Calculated distance to the site's neighbours, gap between filled and empty levels, change in volume per atom and maximum atomic spin moment of point defects in crystals that contain nitrogen

Using the unnamed code at the PBEsol level, the distance to the site's neighbours, gap between filled and empty levels, change in volume per atom and maximum atomic spin moment were computed for 10 point defects in crystals that contain nitrogen, and the table below reports them.

| crystal | crystal structure | defect | mean distance to neighbours (Å) | gap between filled and empty levels (eV) | change in volume (%) | max. spin moment of an atom (μB) |
|---|---|---|---|---|---|---|
| MgCN2 | P6_3/mmc | Au-doped, cell of 72 atoms | 2.352 | 0.208 | 1.026 | 0.4 |
| MgSiN2 | Pna2_1 | 6.25% Se | 2.337 | 0.244 | 5.622 | 0.1 |
| AlN | wurtzite | 6.25% Pb, +1% biaxial strain in the (0001) plane | 2.252 | 0.000 | 2.533 | 0.2 |
| ScN | zinc blende | Cd-doped, cell of 32 atoms | 2.250 | 0.000 | 0.678 | 0.1 |
| GaN | zinc blende | Se-doped, cell of 32 atoms | 2.191 | 0.283 | 2.345 | 0.3 |
| MnSiN2 | Pna2_1 | Sb-doped, cell of 32 atoms | 2.097 | 0.092 | 3.208 | 3.5 |
| Si2N2O | Cmc2_1 | Au-doped, cell of 40 atoms | 2.037 | 0.370 | 1.290 | 0.2 |
| CuPN2 | I-42d | Ni-doped, cell of 64 atoms | 2.037 | 0.431 | -0.118 | 0.8 |
| Si3N4 | P6_3/m | C-doped, cell of 28 atoms | 1.803 | 0.380 | 1.310 | 0.4 |
| Li2PNO2 | Cmc2_1 | 12.5% C | 1.723 | 1.083 | 1.115 | 0.3 |

For most pairs of crystals in the table, the one whose gap between filled and empty levels is larger has the smaller distance to the site's neighbours. A counterexample appears with Au-doped MgCN2 and Cd-doped ScN: with 0.208 eV against 0.000 eV, Au-doped MgCN2 has the larger gap between filled and empty levels, and still its distance to the site's neighbours is larger, at 2.352 Å compared with 2.250 Å. Another case that does not follow the tendency involves MgSiN2 with 6.25% Se and Sb-doped MnSiN2. The gap between filled and empty levels of MgSiN2 with 6.25% Se is larger (0.244 eV against 0.092 eV), but its distance to the site's neighbours of 2.337 Å is larger than that of Sb-doped MnSiN2, which is 2.097 Å.